Listed here are 6 crystals that contain indium together with their band gap, density and volume per atom. The values come from PBE+D3 calculations run in SIESTA 5.4.2. The column for mean atomic mass needs no calculation, since the formula determines it.

```json
[
  {"crystal": "Al3InSb4", "structure": "P-43m", "mean atomic mass (u)": 85.4, "band gap (eV)": 0.90, "density (g/cm³)": 4.5, "volume per atom (Å³)": 31.332},
  {"crystal": "AlGa2InAs4", "structure": "P3m1", "mean atomic mass (u)": 72.6, "band gap (eV)": 0.00, "density (g/cm³)": 4.8, "volume per atom (Å³)": 24.958},
  {"crystal": "GaIn2As3", "structure": "I-4m2", "mean atomic mass (u)": 87.4, "band gap (eV)": 0.00, "density (g/cm³)": 5.3, "volume per atom (Å³)": 27.446},
  {"crystal": "In6Sb2As3P", "structure": "P31m", "mean atomic mass (u)": 99.0, "band gap (eV)": 0.00, "density (g/cm³)": 5.3, "volume per atom (Å³)": 30.902},
  {"crystal": "GaInN2", "structure": "P-4m2", "mean atomic mass (u)": 53.1, "band gap (eV)": 0.29, "density (g/cm³)": 6.4, "volume per atom (Å³)": 13.846},
  {"crystal": "GaInN2", "structure": "Cm", "mean atomic mass (u)": 53.1, "band gap (eV)": 0.42, "density (g/cm³)": 6.4, "volume per atom (Å³)": 13.846}
]
```

On the whole, the mean atomic mass and the volume per atom rise together: a higher mean atomic mass mostly goes with a larger volume per atom. For GaIn2As3 and Al3InSb4, the relation is reversed. The mean atomic mass of GaIn2As3 is higher (87.4 u against 85.4 u), but its volume per atom is smaller (27.446 Å³ against 31.332 Å³). The 3 crystals that contain arsenic have a mean volume per atom of 27.769 Å³, while the others have a mean of 19.675 Å³. With PBE+D3, calculated band gaps tend to fall below measured values.